# Calculated minimum direct gap and mean nearest-neighbour distance of crystals that contain strontium

The table below lists 13 crystals that contain strontium with their minimum direct gap and mean nearest-neighbour distance. All values were calculated with PBEsol in VASP.

| crystal | structure | minimum direct gap (eV) | mean nearest-neighbour distance (Å) |
|---|---|---|---|
| SrBrF | P4/nmm | 5.022 | 2.7304 |
| SrPbO3 | I4/mcm | 0.211 | 2.2468 |
| Sr2SeS | P4/mmm | 2.131 | 3.0472 |
| SrAgSF | P4/nmm | 1.220 | 2.5542 |
| Ba2SrTi3O9 | P4mm | 2.212 | 2.0835 |
| SrLi4P2 | R-3m | 1.726 | 2.5854 |
| SrTiPb2O6 | P4mm | 1.472 | 2.0955 |
| SrCaTi2O6 | Fm-3m | 1.835 | 2.0957 |
| SrZr2PbO6 | R3m | 3.699 | 2.1316 |
| Sr2TaGaN4 | P4mm | 0.984 | 2.0821 |
| SrCaGe | Pnma | 0.397 | 3.0950 |
| Sr2ZrPbO6 | P4mm | 1.329 | 2.1860 |
| Sr2CaSn3O9 | P4/mmm | 2.332 | 2.1885 |

Among these crystals, SrCaGe has the largest mean nearest-neighbour distance (3.0950 Å) and Sr2TaGaN4 the smallest (2.0821 Å). Knowing the minimum direct gap of one of these crystals tells you little about its mean nearest-neighbour distance.